# Computed defect formation energy and maximum shift of a host atom for point defects in crystals that contain strontium

The table lists the calculated defect formation energy and maximum shift of a host atom of 7 point defects in crystals that contain strontium. All values were obtained with MACE-MPA-0+D3(BJ) in MACE.

| crystal | crystal structure | defect | defect formation energy (eV) | max. shift of a host atom (Å) |
|---|---|---|---|---|
| BaSrTi2O6 | R3m | Sr interstitial, cell of 31 atoms | 4.490 | 1.133 |
| Sr2PdO3 | Immm | Pd interstitial, cell of 31 atoms | 2.948 | 0.567 |
| SrSb2O6 | P-31m | Sr interstitial, cell of 28 atoms | -0.433 | 0.405 |
| SrMg2CS | P3m1 | S vacancy, cell of 29 atoms | 4.382 | 0.304 |
| Sr3Ti2O7 | I4/mmm | O vacancy (site 3 of 3), cell of 23 atoms | 5.333 | 0.140 |
| SrCaTeS | R3m | S vacancy, cell of 27 atoms | 5.165 | 0.129 |
| SrMg2Bi2 | P-3m1 | Mg vacancy, cell of 29 atoms | 1.732 | 0.094 |

When the crystals are compared by defect formation energy, no consistent trend in the maximum shift of a host atom is observed. With 1.133 Å, the Sr interstitial in BaSrTi2O6 has the largest maximum shift of a host atom of all crystals in the table, whereas the maximum shift of a host atom of the Mg vacancy in SrMg2Bi2 is smallest, at 0.094 Å. A mean maximum shift of a host atom of 0.561 Å is obtained for the 4 crystals that contain oxygen, compared with 0.176 Å for the rest.

All defects were treated as neutral. Their energies are given for exchange of atoms with the pure elements.